Computed density of states near the Fermi level and defect formation energy for point defects in crystals that contain silicon

Calculations with PBE in Quantum ESPRESSO 7.5 provided the density of states near the Fermi level and defect formation energy of the 11 point defects in crystals that contain silicon listed here.

<table>
<tr><th>crystal</th><th>crystal structure</th><th>defect</th><th>DOS within 0.4 eV of the Fermi level (states/eV per atom)</th><th>defect formation energy (eV)</th></tr>
<tr><td>TiCoSi</td><td>P-62m</td><td>Si vacancy (next to 3 Co and 6 Ti), cell of 26 atoms</td><td>0.709</td><td>3.366</td></tr>
<tr><td>Ti3WSi4</td><td>Pmm2</td><td>Si-on-Ti antisite (site 3 of 3), −0.5% biaxial strain in the (001) plane, cell of 32 atoms</td><td>0.563</td><td>2.117</td></tr>
<tr><td>TaWSi4</td><td>C2/m</td><td>Si vacancy (next to 5 Si, 2 Ta and 3 W), cell of 35 atoms</td><td>0.326</td><td>2.775</td></tr>
<tr><td>HfTiSi4</td><td>Amm2</td><td>Si vacancy (next to 2 Hf, 6 Si and 2 Ti), −2.4% biaxial strain in the (010) plane, cell of 29 atoms</td><td>0.304</td><td>1.193</td></tr>
<tr><td>Si5Ge2C3</td><td>P3m1</td><td>Si-on-C antisite (site 1 of 3), cell of 30 atoms</td><td>0.220</td><td>0.688</td></tr>
<tr><td>Si2Ge3Pb</td><td>P3m1</td><td>Ge interstitial, cell of 25 atoms</td><td>0.217</td><td>0.878</td></tr>
<tr><td>CrSi2</td><td>I4/mmm</td><td>Cr vacancy, cell of 26 atoms</td><td>0.178</td><td>3.040</td></tr>
<tr><td>W2MoSi6</td><td>Fmmm</td><td>H interstitial, cell of 28 atoms</td><td>0.153</td><td>1.480</td></tr>
<tr><td>Si3Ge4C</td><td>P3m1</td><td>Ge-on-Si antisite (site 3 of 3), cell of 32 atoms</td><td>0.103</td><td>0.058</td></tr>
<tr><td>Si7C</td><td>P-43m</td><td>C-on-Si antisite (next to 1 C), cell of 32 atoms</td><td>0.100</td><td>0.567</td></tr>
<tr><td>Si3GeSn2C4</td><td>Cm</td><td>Ge-on-Si antisite (next to 2 C), cell of 30 atoms</td><td>0.096</td><td>0.803</td></tr>
</table>

In this set, the Ge-on-Si antisite in Si3GeSn2C4 has the lowest density of states near the Fermi level, 0.096 states/eV per atom, and the Si vacancy in TiCoSi the highest, 0.709 states/eV per atom. Crystals with a higher defect formation energy mostly have a higher density of states near the Fermi level as well. The Cr vacancy in CrSi2 and the Si vacancy in HfTiSi4 run against this tendency. The defect formation energy is 3.040 eV for the Cr vacancy in CrSi2 and 1.193 eV for the Si vacancy in HfTiSi4, but the density of states near the Fermi level of the Cr vacancy in CrSi2, 0.178 states/eV per atom, is lower than that of the Si vacancy in HfTiSi4, 0.304 states/eV per atom. The 3 crystals that contain titanium have a mean density of states near the Fermi level of 0.525 states/eV per atom. For the others, the mean is 0.174 states/eV per atom.